We calculated the minimum direct gaps of 14 crystals of space group R3m with LDA, using VASP 6.6.1. The results are summarized in the table. Structural relaxation was done beforehand, with PBEsol. The mean atomic mass comes from the formula of each crystal rather than from the calculations.

| crystal | minimum direct gap (eV) | mean atomic mass (u) |
|---|---|---|
| Cd5Te4Se | 0.258 | 115.1 |
| Al3In2SbAs4 | 0.259 | 73.2 |
| GeSe | 0.289 | 75.8 |
| Al4SbAs3 | 0.651 | 56.8 |
| Ti2Pt2SiGe | 1.152 | 97.8 |
| HfSi4C5 | 1.311 | 35.1 |
| VAlC2 | 1.429 | 25.5 |
| Sc2Al2InN5 | 1.583 | 32.9 |
| Al2Ga3P5 | 1.715 | 41.8 |
| ScAgS2 | 1.722 | 54.2 |
| LiAgCl2 | 2.075 | 46.4 |
| ZnAl3GaCdO8 | 2.877 | 32.6 |
| Al2O3 | 4.088 | 20.4 |
| K2BrClO6 | 4.288 | 29.0 |

The minimum direct gap ranges from 0.258 eV for Cd5Te4Se to 4.288 eV for K2BrClO6. In most cases, a crystal whose mean atomic mass is higher has a smaller minimum direct gap.

Compare LiAgCl2 with VAlC2: the mean atomic mass is 46.4 u for LiAgCl2 and 25.5 u for VAlC2, so LiAgCl2 has the higher mean atomic mass. Its minimum direct gap, however, is larger, 2.075 eV against 1.429 eV. ScAgS2 and HfSi4C5 likewise depart from the pattern. The mean atomic mass is higher for ScAgS2 (54.2 u) than for HfSi4C5 (35.1 u), whereas the minimum direct gap is larger for ScAgS2 (1.722 eV) than for HfSi4C5 (1.311 eV). Taking only the 3 crystals that contain oxygen, the minimum direct gap averages 3.751 eV. The remaining crystals average 1.131 eV.